## Computed band gap and maximum atomic spin moment for crystals of space group R-3 that contain oxygen

This report covers 9 crystals of space group R-3 that contain oxygen. Their band gap and maximum atomic spin moment were obtained from LAK calculations carried out in VASP and are given in the following table. The geometries were not relaxed in the present calculations. They had been relaxed earlier with r2SCAN. It should be stated that calculations of this kind do not establish whether all of these crystals can be made, and some of them exist only on paper.

| crystal | band gap (eV) | max. spin moment of an atom (μB) |
|---|---|---|
| MnFeBi2O6 | 0.00 | 3.70 |
| Sc2MnFeO6 | 0.00 | 3.82 |
| TiFeBi2O6 | 0.53 | 3.69 |
| BaSc2FeO6 | 0.85 | 1.91 |
| SrSc2FeO6 | 0.88 | 1.92 |
| CaSc2FeO6 | 0.89 | 1.92 |
| CrGeO3 | 1.22 | 2.77 |
| ScFeBi2O6 | 1.83 | 4.16 |
| MnGeO3 | 2.31 | 4.51 |

The data do not show any evident connection between the band gap and the maximum atomic spin moment. For the series CaSc2FeO6 0.89 eV, SrSc2FeO6 0.88 eV, BaSc2FeO6 0.85 eV, which changes one element down a group, the band gap diminishes at each step without interruption.